Mean nearest-neighbour distance and surface energy of films that contain indium

The table covers 10 films that contain indium. Each row gives the mean nearest-neighbour distance and surface energy as calculated with SevenNet-l3i5 in SevenNet.

| crystal | crystal structure | film | mean nearest-neighbour distance (Å) | surface energy (J/m²) |
|---|---|---|---|---|
| MgAlInO4(11-20) | R3m | 4.9 Å | 1.9155 | 1.195 |
| GaInO3(0001) | R-3 | 4.8 Å | 2.0189 | 1.098 |
| In2CO(11-20) | R3m | 9.2 Å | 2.1481 | 0.985 |
| InNi2Bi(100) | Pmn2_1 | 6.0 Å | 2.5776 | 0.879 |
| Al2In3As3P2(010) | Cm | 6.2 Å | 2.4659 | 0.607 |
| In2PN(110) | Pmc2_1 | 13.3 Å | 2.2445 | 0.561 |
| AlIn3P4(010) | Cm | 4.1 Å | 2.4301 | 0.535 |
| In2Ni3Bi2(001) | C2/m | 10.4 Å | 2.5861 | 0.520 |
| In4P3N(11-20) | R3m | 8.1 Å | 2.3845 | 0.462 |
| GaInSb2(11-20) | P3m1 | 8.9 Å | 2.7135 | 0.299 |

GaInSb2(11-20) has the largest mean nearest-neighbour distance in the table at 2.7135 Å, and MgAlInO4(11-20) the smallest mean nearest-neighbour distance at 1.9155 Å. There is a tendency for the mean nearest-neighbour distance to be smaller where the surface energy is higher. InNi2Bi(100) and In4P3N(11-20) go against this: the surface energy of InNi2Bi(100) is higher (0.879 J/m² against 0.462 J/m²), yet its mean nearest-neighbour distance is larger (2.5776 Å against 2.3845 Å).